### Calculated density and volume per atom of crystals that contain platinum

Using the unnamed code with r2SCAN, density and volume per atom were computed for 6 crystals that contain platinum, and these values make up the table below. Keep in mind that the mean atomic mass follows from the formula alone.

```
crystal    structure  density (g/cm³)  mean atomic mass (u)  volume per atom (Å³)
PtRhIr2       P4/mmm             19.3                 170.6                  14.7
Y2Pt2GeSn      P-4m2              9.1                 126.6                  23.1
Fe2CoPt2        I4mm             14.0                 112.2                  13.3
AlPt          P4/mmm             12.8                 111.0                  14.4
CaGaPt          Pnma              8.5                 101.6                  19.8
Be12Pt        I4/mmm              4.6                  23.3                   8.4
```

The density ranges from 4.6 g/cm³ for Be12Pt up to 19.3 g/cm³ for PtRhIr2. Mean atomic mass and density tend to move together here, a higher mean atomic mass mostly coming with a higher density. Y2Pt2GeSn runs against this trend. Its mean atomic mass is higher than that of Fe2CoPt2 (126.6 u against 112.2 u), yet its density is lower (9.1 g/cm³ against 14.0 g/cm³). Why is Y2Pt2GeSn less dense than Fe2CoPt2 despite its heavier atoms? Each atom occupies more space (23.1 Å³ against 13.3 Å³), and since density is mean atomic mass over volume per atom, this outweighs the extra mass.